## Bulk modulus, formation energy and mean nearest-neighbour distance for a set of crystals of space group Pm-3m that contain sulfur

The table below lists the bulk modulus, formation energy and mean nearest-neighbour distance of 13 crystals of space group Pm-3m that contain sulfur, calculated with PBEsol in GPAW 26.7.0. The mean atomic mass listed in the table is not a result of the calculations but follows directly from the chemical formula.

| crystal | bulk modulus (GPa) | formation energy (eV/atom) | mean nearest-neighbour distance (Å) | mean atomic mass (u) |
|---|---|---|---|---|
| Sr4SeS3 | 51.5 | −2.16 | 3.02 | 65.70 |
| Ba3PbS4 | 48.5 | −1.72 | 3.13 | 93.43 |
| Ba3GeS4 | 49.3 | −1.52 | 3.09 | 76.61 |
| Mg3ZnS4 | 82.9 | −1.26 | 2.57 | 33.32 |
| Pb4SeS3 | 57.0 | −0.53 | 2.98 | 125.49 |
| Pb4Se3S | 54.1 | −0.53 | 3.02 | 137.22 |
| Cd3SnS4 | 78.8 | −0.53 | 2.73 | 73.02 |
| SnPb3S4 | 60.3 | −0.52 | 2.93 | 108.57 |
| Cd3PbS4 | 75.4 | −0.50 | 2.76 | 84.08 |
| Sn3PbS4 | 63.0 | −0.47 | 2.89 | 86.45 |
| Ge4SeS3 | 71.5 | −0.27 | 2.70 | 58.21 |
| Ge4TeS3 | 66.8 | −0.16 | 2.75 | 64.29 |
| Ge4Te3S | 59.8 | −0.08 | 2.89 | 88.17 |

As a general tendency, rather than a rule, the crystals with a higher bulk modulus are those with a smaller mean nearest-neighbour distance. The tendency does not hold for Cd3SnS4 and Ge4SeS3. The bulk modulus is 78.8 GPa for Cd3SnS4 and 71.5 GPa for Ge4SeS3, but the mean nearest-neighbour distance of Cd3SnS4, 2.73 Å, is larger than the 2.70 Å of Ge4SeS3. The bulk modulus ranges from 48.5 GPa for Ba3PbS4 to 82.9 GPa for Mg3ZnS4.